# Crystals of space group Fm-3m: calculated maximum atomic spin moments

The values below are maximum atomic spin moments of 19 crystals of space group Fm-3m, computed with r2SCAN as implemented in VASP. These calculations start from structures relaxed with another method, PBEsol. The mean atomic mass is not a calculated result but follows from the formula.

| crystal | mean atomic mass (u) | max. spin moment of an atom (μB) |
|---|---|---|
| Rb2KCrF6 | 37.6 | 2.84 |
| Rb2MnF6 | 37.8 | 2.79 |
| Sr2VSbO6 | 44.4 | 1.85 |
| Cs2NaFeF6 | 45.9 | 4.26 |
| AlFe3 | 48.6 | 2.51 |
| Sr2CuWO6 | 51.9 | 0.67 |
| Fe2SnPbO6 | 53.4 | 3.30 |
| Rb2MnHgF6 | 54.0 | 2.93 |
| Mn3Ga | 58.6 | 2.93 |
| Ba2RuSnO6 | 59.0 | 1.48 |
| GaFe3 | 59.3 | 2.52 |
| Sr2VReS6 | 60.5 | 0.00 |
| Ba2TaFeO6 | 60.7 | 4.13 |
| HfRuSn2O6 | 61.3 | 1.41 |
| Ba2NiWO6 | 61.3 | 1.67 |
| Cs2MnHgF6 | 63.5 | 2.89 |
| Ba2YbRuO6 | 64.5 | 2.07 |
| Ba2LuRuO6 | 64.7 | 2.06 |
| Cs3ErBr6 | 104.5 | 2.82 |

Across the table, knowing the mean atomic mass of a crystal says little about its maximum atomic spin moment. The mean maximum atomic spin moment is 0.84 μB among the 3 crystals that contain strontium and 2.66 μB among the others.